We calculate the minimum direct gap, density and birefringence of 13 crystals of space group I-42d with r2SCAN, using the unnamed plane-wave code, and collect the results below.

```
crystal  minimum direct gap (eV)  density (g/cm³)  birefringence, extraordinary less ordinary index
LiAlS2                      4.03            2.056                                             0.032
Mg2SeS                      3.63            2.714                                             0.001
LiGaS2                      3.63            2.925                                             0.063
NaGaS2                      3.28            2.861                                             0.000
GeS2                        3.15            3.124                                             0.044
Mg2TeSe                     3.01            3.554                                             0.003
LiBS2                       2.82            2.302                                             0.014
LiAlTe2                     2.78            3.978                                             0.059
LiInS2                      2.71            3.380                                             0.062
LiGaSe2                     2.70            4.173                                             0.085
CaLa2S4                     2.59            4.489                                             0.015
HfSe2                       2.46            5.552                                             0.102
Hf2GeN4                     2.11            9.043                                             0.097
```

At 9.043 g/cm³, the density of Hf2GeN4 is the highest in the set. LiAlS2 has the lowest, 2.056 g/cm³. A higher density usually goes with a smaller minimum direct gap in this set. LiGaS2 and LiBS2 go the other way. LiGaS2 has the higher density, 2.925 g/cm³ against 2.302 g/cm³, and still its minimum direct gap is larger, 3.63 eV against 2.82 eV. The mean density is 2.981 g/cm³ over the 8 crystals that contain sulfur and 5.260 g/cm³ over the others. Down the group, the density rises at some steps and falls at others: LiBS2 2.302 g/cm³, LiAlS2 2.056 g/cm³, LiGaS2 2.925 g/cm³, LiInS2 3.380 g/cm³.